This table collects calculated values of volume per atom and formation energy for 16 crystals of four elements. The calculations used PBEsol as implemented in VASP. Unlike the other columns, the mean atomic mass requires no calculation beyond the formula.

| crystal | structure | volume per atom (Å³) | mean atomic mass (u) | formation energy (eV/atom) |
|---|---|---|---|---|
| GaIn3BiAs3 | Amm2 | 29.1 | 106.0 | −0.07 |
| Al7InSb7As | Cm | 29.1 | 76.9 | −0.13 |
| Ga4TeSeS2 | Fmm2 | 22.6 | 68.7 | −0.37 |
| Al2Ga3P4N | R3m | 18.4 | 40.1 | −0.40 |
| SrLi2Ta2Te7 | I4/mmm | 27.3 | 113.0 | −0.42 |
| Li4Zn4SbP3 | P-43m | 16.6 | 42.0 | −0.46 |
| PdPtSiGe | Cc | 15.4 | 100.6 | −0.60 |
| NaAgICl | P4/mmm | 25.6 | 73.3 | −0.99 |
| Rb2LiSbI6 | Fm-3m | 40.4 | 106.1 | −1.14 |
| Ti2MnNi3O8 | R-3m | 10.3 | 32.5 | −1.82 |
| Na3Li2ReO6 | C2 | 10.8 | 30.4 | −1.84 |
| ZrHfGe2O8 | P-1 | 10.9 | 45.2 | −2.60 |
| Mg3FeSi2O8 | Pmc2_1 | 10.5 | 22.4 | −2.61 |
| MgSc2SnO6 | P-6m2 | 11.9 | 32.9 | −2.73 |
| Y2VInO7 | Cm | 15.3 | 41.4 | −2.82 |
| LaLuY2O6 | Cm | 13.8 | 58.8 | −3.58 |

At 40.4 Å³, the volume per atom of Rb2LiSbI6 is the largest in the table. At the other end stands Ti2MnNi3O8, with 10.3 Å³. The mean atomic mass broadly follows the volume per atom. The tendency does not hold for Al2Ga3P4N and LaLuY2O6. Although the volume per atom is larger for Al2Ga3P4N, at 18.4 Å³ compared with 13.8 Å³, its mean atomic mass of 40.1 u is lower than the 58.8 u of LaLuY2O6. A mean volume per atom of 11.9 Å³ holds for the 7 crystals that contain oxygen. The rest have a mean of 24.9 Å³.